## Computed work function, mean nearest-neighbour distance and surface energy for a set of films with (001) faces

Calculations with r2SCAN in the unnamed plane-wave code supply the work function, mean nearest-neighbour distance and surface energy of the 9 films with (001) faces gathered in the following table.

```
crystal       crystal structure    film  work function (eV)  mean nearest-neighbour distance (Å)  surface energy (J/m²)
Y(001)                      fcc  10.0 Å                 2.7                               3.4626                  0.990
Ca2InN(001)                Cmcm   5.0 Å                 2.9                               2.4534                  0.641
TiSi2(001)                 Fddd   4.3 Å                 3.9                               2.4684                  1.912
Sr2AlO4(001)             I4/mmm   6.2 Å                 4.2                               2.1003                  0.669
Al(001)                     fcc  12.1 Å                 4.3                               2.8140                  1.102
Ag(001)                     fcc   6.1 Å                 4.3                               2.8723                  1.027
PaC2(001)                I4/mmm   9.1 Å                 4.4                               1.6745                  1.648
FeNi(001)                  Pmma   4.3 Å                 4.7                               2.4042                  2.077
Pt(001)                     fcc   3.9 Å                 5.8                               2.7182                  2.098
```

As a rule, the surface energy tends to be higher where the work function is larger. Against this tendency, Ag(001) has a larger work function than TiSi2(001) (4.3 eV against 3.9 eV) but a lower surface energy (1.027 J/m² against 1.912 J/m²). Between Y(001) and Pt(001) lies the full spread in work function, from 2.7 eV to 5.8 eV.